The table covers 6 crystals of two elements. Each row gives degree of spin polarisation near the Fermi level, bulk modulus and Poisson's ratio as calculated with PBEsol, using VASP.

\begin{tabular}{lrrr}
\hline
crystal & degree of spin polarisation (\%) & bulk modulus (GPa) & Poisson's ratio \\
\hline
GdAg (CsCl type) & 7.6 & 69 & 0.33 \\
Co5Pd (P4/mmm) & 72.9 & 229 & 0.31 \\
Ni3Pd (Pmmm) & 78.7 & 217 & 0.32 \\
ZnCo (CsCl type) & 80.2 & 184 & 0.33 \\
CoCu3 (Pmm2) & 55.1 & 179 & 0.34 \\
Mn3Pd (Cu3Au type) & 17.6 & 272 & 0.24 \\
\hline
\end{tabular}

The bulk modulus is highest for Mn3Pd, at 272 GPa, and lowest for GdAg, at 69 GPa. Crystals with a higher Poisson's ratio mostly have a lower bulk modulus, though not without exception. CoCu3 and GdAg go against this: CoCu3 has the higher Poisson's ratio (0.34 against 0.33), yet its bulk modulus is higher, 179 GPa against 69 GPa. Averaged over the crystals that contain palladium, 3 in all, the bulk modulus is 239 GPa. For the rest it is 144 GPa.